## Overview of density of states near the Fermi level, density and formation energy in crystals that contain rhodium

This table collects 12 crystals that contain rhodium. Their density of states near the Fermi level, density and formation energy were calculated with the unnamed plane-wave code at the r2SCAN level. No calculation was needed for the mean atomic mass, because it is set by the formula of each crystal.

```json
[
  {"crystal": "TiAlCuRh", "structure": "F-43m", "DOS within 0.2 eV of the Fermi level (states/eV per atom)": 0.75, "mean atomic mass (u)": 60, "density (g/cm³)": 7.3, "formation energy (eV/atom)": -0.6754},
  {"crystal": "LiGa2Rh", "structure": "Heusler", "DOS within 0.2 eV of the Fermi level (states/eV per atom)": 0.35, "mean atomic mass (u)": 62, "density (g/cm³)": 7.6, "formation energy (eV/atom)": -0.5786},
  {"crystal": "NbAlCuRh", "structure": "P4mm", "DOS within 0.2 eV of the Fermi level (states/eV per atom)": 0.59, "mean atomic mass (u)": 72, "density (g/cm³)": 8.4, "formation energy (eV/atom)": -0.4850},
  {"crystal": "Rh2B", "structure": "Pnnm", "DOS within 0.2 eV of the Fermi level (states/eV per atom)": 0.79, "mean atomic mass (u)": 72, "density (g/cm³)": 10.1, "formation energy (eV/atom)": -0.2962},
  {"crystal": "Al3CuPtRh", "structure": "P4mm", "DOS within 0.2 eV of the Fermi level (states/eV per atom)": 0.34, "mean atomic mass (u)": 74, "density (g/cm³)": 9.0, "formation energy (eV/atom)": -0.7993},
  {"crystal": "LaRh3B2", "structure": "P6/mmm", "DOS within 0.2 eV of the Fermi level (states/eV per atom)": 0.47, "mean atomic mass (u)": 78, "density (g/cm³)": 9.5, "formation energy (eV/atom)": -0.7199},
  {"crystal": "TiAgRhRu", "structure": "F-43m", "DOS within 0.2 eV of the Fermi level (states/eV per atom)": 1.25, "mean atomic mass (u)": 90, "density (g/cm³)": 10.0, "formation energy (eV/atom)": -0.0947},
  {"crystal": "Zr2AlRh4Pb", "structure": "R-3m", "DOS within 0.2 eV of the Fermi level (states/eV per atom)": 0.57, "mean atomic mass (u)": 104, "density (g/cm³)": 10.2, "formation energy (eV/atom)": -0.8153},
  {"crystal": "RhTe", "structure": "NiAs type", "DOS within 0.2 eV of the Fermi level (states/eV per atom)": 0.59, "mean atomic mass (u)": 115, "density (g/cm³)": 9.6, "formation energy (eV/atom)": -0.3446},
  {"crystal": "Rh2Ir", "structure": "Immm", "DOS within 0.2 eV of the Fermi level (states/eV per atom)": 1.07, "mean atomic mass (u)": 133, "density (g/cm³)": 15.9, "formation energy (eV/atom)": -0.0229},
  {"crystal": "PtRh", "structure": "R-3m", "DOS within 0.2 eV of the Fermi level (states/eV per atom)": 1.64, "mean atomic mass (u)": 149, "density (g/cm³)": 17.0, "formation energy (eV/atom)": 0.0014},
  {"crystal": "TaRhW2", "structure": "P4/mmm", "DOS within 0.2 eV of the Fermi level (states/eV per atom)": 0.88, "mean atomic mass (u)": 163, "density (g/cm³)": 16.9, "formation energy (eV/atom)": 0.0392}
]
```

On the whole, density of states near the Fermi level and formation energy rise together here: a higher density of states near the Fermi level usually comes with a higher formation energy. An example that goes the other way: the density of states near the Fermi level of TiAgRhRu (1.25 states/eV per atom) is higher than that of TaRhW2 (0.88 states/eV per atom), and still TiAgRhRu has a lower formation energy, -0.0947 eV/atom compared with 0.0392 eV/atom. Of the crystals in the table, 4 contain aluminium. Their mean formation energy is -0.6937 eV/atom, while the rest average -0.2520 eV/atom.